## Band gap and formation energy of crystals that contain rubidium

We ran PBE calculations in GPAW 26.7.0 for 14 crystals that contain rubidium. The table shows the resulting band gap and formation energy. The column for mean atomic mass comes from the formula alone.

```
crystal      structure  band gap (eV)  formation energy (eV/atom)  mean atomic mass (u)
Cs4RbF5           C2/m            5.3                       -2.63                    71
Cs3Rb3Br2O2       Fmmm            0.3                       -1.29                    85
RbLaAl2Ge2        Pmm2            0.0                       -0.26                    71
Rb2Pd3Se4         Fddd            0.9                       -0.72                    90
Rb3PtO2       P4_2/mnm            0.0                       -0.90                    81
Rb3Bi         P6_3/mmc            0.0                       -0.35                   116
Rb2MoCl6         Fm-3m            0.0                       -1.49                    53
Rb2Ge2I3Cl3       Pmmm            0.2                       -1.10                    80
RbTiSeO           Pmm2            0.0                       -1.53                    57
CsRb         CsCl type            0.0                       -0.01                   109
CsRbMg2Cl6       P-6m2            5.0                       -2.00                    48
Rb5Ag3            P3m1            0.0                        0.09                    94
RbHgSe            Cmcm            0.0                       -0.45                   122
RbK3Te4Se         Imm2            0.9                       -0.60                    88
```

In this table, formation energy and mean atomic mass tend to rise together. The tendency does not hold for RbLaAl2Ge2 compared with Rb2Pd3Se4. RbLaAl2Ge2 has the higher formation energy, -0.26 eV/atom against -0.72 eV/atom. Its mean atomic mass of 71 u is still lower than the 90 u of Rb2Pd3Se4.

With PBE, calculated band gaps usually come out below the measured values.